# Surface energy, mean nearest-neighbour distance, work function and density of states near the Fermi level across films with (001) faces that contain phosphorus

This table lists the surface energy, mean nearest-neighbour distance, work function and density of states near the Fermi level of 9 films with (001) faces that contain phosphorus. We calculate all values with PBEsol in Quantum ESPRESSO.

```
crystal	crystal structure	film	surface energy (J/m²)	mean nearest-neighbour distance (Å)	work function (eV)	DOS within 0.2 eV of the Fermi level (states/eV per atom)
WP(001)	Pnma	6.2 Å	2.502	2.44	4.930	0.779
FeCoP(001)	Pnma	12.9 Å	2.416	2.16	4.624	0.676
Co2P(001)	Pnma	6.5 Å	2.328	2.17	4.957	1.338
ZrNbP(001)	Pnma	4.1 Å	2.265	2.54	3.926	0.807
NbPS(001)	Immm	11.9 Å	1.398	2.44	5.070	0.318
MoP4(001)	C2/c	10.8 Å	1.178	2.22	4.899	0.299
SrSnP(001)	P4/nmm	8.9 Å	0.875	2.62	4.591	0.482
YP(001)	rock salt	5.6 Å	0.851	2.75	3.807	0.043
SiP2(001)	Pa-3	8.5 Å	0.741	2.21	4.984	0.089
```

At 2.502 J/m², the surface energy of WP(001) is the highest in the table. SiP2(001) sits at the other end with 0.741 J/m². The data show a tendency for the surface energy to follow the density of states near the Fermi level, so crystals with a higher density of states near the Fermi level mostly show a higher surface energy. Compare Co2P(001) with WP(001): Co2P(001) has a higher density of states near the Fermi level (1.338 states/eV per atom against 0.779 states/eV per atom), and still its surface energy is lower (2.328 J/m² against 2.502 J/m²).